Calculations with LDA in PySCF give the ionisation energy and band gap for each of the 11 films that contain tin in the table. The geometry of each crystal was taken from a previous relaxation with PBE.

```
crystal,crystal structure,film,ionisation energy (eV),band gap (eV)
GeSnO4(100),Cmmm,6.5 Å,8.558,0.86
Cs2SnCl6(100),Fm-3m,3.8 Å,7.154,2.76
Sn2SeS(100),Pmn2_1,4.1 Å,5.168,0.80
Ge2SnTe2S(010),Cm,4.2 Å,5.095,1.00
SnPb2Se2S(11-20),P3m1,4.3 Å,5.040,1.26
SnPbSeS(11-20),R3m,4.3 Å,5.038,1.24
Ge2SnTe3(010),Cm,4.3 Å,4.979,0.65
GeSn4Te4Se(11-20),R3m,6.6 Å,4.944,0.50
CdSnTe2(11-20),R-3m,8.9 Å,4.833,0.30
GeSn2Pb(11-20),P3m1,4.6 Å,4.762,0.25
SnC(11-20),P3m1,3.6 Å,4.448,0.36
```

With 8.558 eV, the ionisation energy of GeSnO4(100) is the highest in the table. The ionisation energy of SnC(11-20), 4.448 eV, is the lowest. Crystals with a higher ionisation energy tend to have a larger band gap as well, though not without exception. The trend does not hold for GeSnO4(100) and SnPb2Se2S(11-20). Although GeSnO4(100) has the higher ionisation energy, 8.558 eV compared with 5.040 eV, its band gap of 0.86 eV is smaller than that of SnPb2Se2S(11-20), 1.26 eV.